Below are energy above the bulk and mean nearest-neighbour distance for 14 single layers. The values come from CHGNet 0.3.0+D3(BJ) calculations run in the chgnet package.

```
crystal   energy above the bulk (J/m²)  mean nearest-neighbour distance (Å)
Sb2Te2Se                          0.39                               2.9740
BiSbSe3                           0.47                               2.7950
InSe                              0.37                               2.6766
CdCl2                             0.16                               2.6679
WSe2                              0.52                               2.5403
W2Se3S                            0.52                               2.4766
GaInS2                            0.37                               2.4550
MoSeS                             0.50                               2.4516
W2SeS3                            0.51                               2.4294
ZrIN                              0.29                               2.4081
PtS2                              0.64                               2.3958
ZrS3                              0.44                               2.3472
GaS                               0.38                               2.3467
SnO                               0.34                               2.1462
```

- Across these crystals, energy above the bulk does not follow mean nearest-neighbour distance in any clear way.
- Sb2Te2Se has the largest mean nearest-neighbour distance in the table, 2.9740 Å. SnO has the smallest, 2.1462 Å.
- Similar mean nearest-neighbour distance does not mean similar energy above the bulk. For ZrIN and PtS2, the mean nearest-neighbour distance is 2.4081 Å and 2.3958 Å, the energy above the bulk 0.29 J/m² and 0.64 J/m².